### Table of shear moduli for crystals that contain tungsten

The table lists the shear moduli of 17 crystals that contain tungsten, calculated with PET-OMat-S in UPET. The mean atomic mass needs no calculation beyond the formula.

| crystal | mean atomic mass (u) | shear modulus (GPa) |
|---|---|---|
| VW4Si7Ge3 (Cm) | 80.05 | 141 |
| TaWSi2Ge2 (Amm2) | 94.37 | 131 |
| Ta2OsW (Heusler) | 183.99 | 126 |
| ZrWSi4 (F222) | 64.57 | 120 |
| HfCo2WSi2 (Pmc2_1) | 89.39 | 117 |
| WMo6 (C2/m) | 108.51 | 116 |
| Hf2RuWN4 (Pmmm) | 87.24 | 113 |
| TaW3Mo (Fmm2) | 165.68 | 112 |
| PdWSi (P-62m) | 106.12 | 100 |
| Zr2VW3Si3 (Amm2) | 96.57 | 97 |
| Al4W4Bi3Sb (Imm2) | 132.67 | 95 |
| TaW (Cmmm) | 182.39 | 71 |
| Ti4Ni2WMoSi8 (Cm) | 50.83 | 68 |
| Li2AlInW4O16 (C2) | 47.79 | 61 |
| WMo3O12 (P1) | 41.48 | 32 |
| Nb3W (P2/m) | 115.64 | 24 |
| ZrW (Cmmm) | 137.53 | 24 |

Hf2RuWN4 and TaW3Mo have nearly the same shear modulus, 113 GPa and 112 GPa, but clearly different mean atomic masses, 87.24 u and 165.68 u. Sorting by shear modulus leaves the mean atomic mass without any clear pattern. Averaged over the 7 crystals that contain silicon, the shear modulus is 111 GPa, against 77 GPa for the others.